Listed below are 11 selenium-doped crystals that contain carbon together with their distance to the site's neighbours, change in volume per atom and substitution energy. The values come from r2SCAN calculations performed in VASP 6.6.1.

| crystal | crystal structure | defect | mean distance to neighbours (Å) | change in volume (%) | substitution energy (eV) |
|---|---|---|---|---|---|
| Zr2CS | P6_3/mmc | Se-doped, cell of 32 atoms | 2.7391 | 0.82 | 0.8 |
| Nb2CS | P6_3/mmc | Se-doped, cell of 32 atoms | 2.6916 | 0.89 | 0.8 |
| CuCSN | P6_3mc | Se-doped, cell of 32 atoms | 1.7064 | 2.13 | 3.1 |
| SiC | wurtzite | Se-doped, cell of 36 atoms | 2.1152 | 2.60 | 6.6 |
| Ta6C2N | P312 | Se-doped, cell of 27 atoms | 2.4106 | 4.31 | 4.3 |
| Zr4CN3 | P2/m | Se-doped, cell of 32 atoms | 2.5437 | 4.34 | 3.6 |
| C | diamond | Se-doped, cell of 54 atoms | 1.8305 | 4.39 | 14.7 |
| ZrTiCN | R3m | Se-doped, cell of 28 atoms | 2.4967 | 5.05 | 3.6 |
| TiTaCN | R3m | Se-doped, cell of 28 atoms | 2.4959 | 5.25 | 3.5 |
| HfTi2CN2 | I4/mmm | Se-doped, cell of 30 atoms | 2.4682 | 5.93 | 3.6 |
| Ti8C5 | R-3m | Se-doped, cell of 26 atoms | 2.4581 | 6.73 | 0.4 |

The distances to the site's neighbours and changes in volume per atom listed here do not follow each other in any evident way. The defect energies are for neutral defects, with atoms exchanged with the pure elements.